Computed minimum direct gaps, crystals that contain aluminium

Entries: 7 crystals that contain aluminium. Columns: minimum direct gaps, as calculated with r2SCAN+rVV10 in VASP 6.6.1. Before these runs, all structures were relaxed using PBEsol. The atomic mass column is taken from the formula and was not calculated.

| crystal | minimum direct gap (eV) | mean atomic mass (u) |
|---|---|---|
| AlIn3As4 (R3m) | 0.53 | 83.9 |
| Sr2TaAlO6 (P4/mmm) | 2.09 | 47.9 |
| Al2SiGeO7 (Cm) | 4.41 | 24.2 |
| LaAlO3 (Imma) | 4.36 | 42.8 |
| AlGaIn2Se6 (R3) | 0.42 | 80.0 |
| Al3Ga2InSb6 (Cm) | 0.75 | 88.8 |
| AlInO3 (P6_3/mmc) | 3.27 | 38.0 |

As a rule, though not without exceptions, a crystal with a larger minimum direct gap has a lower mean atomic mass. Not every pair follows this. For Al3Ga2InSb6 the minimum direct gap is 0.75 eV, for AlGaIn2Se6 it is 0.42 eV, yet the mean atomic mass of Al3Ga2InSb6, at 88.8 u, is higher than the 80.0 u of AlGaIn2Se6.

The minimum direct gap ranges from 0.42 eV for AlGaIn2Se6 to 4.41 eV for Al2SiGeO7. The mean minimum direct gap is 3.53 eV among the 4 crystals that contain oxygen and 0.57 eV among the rest.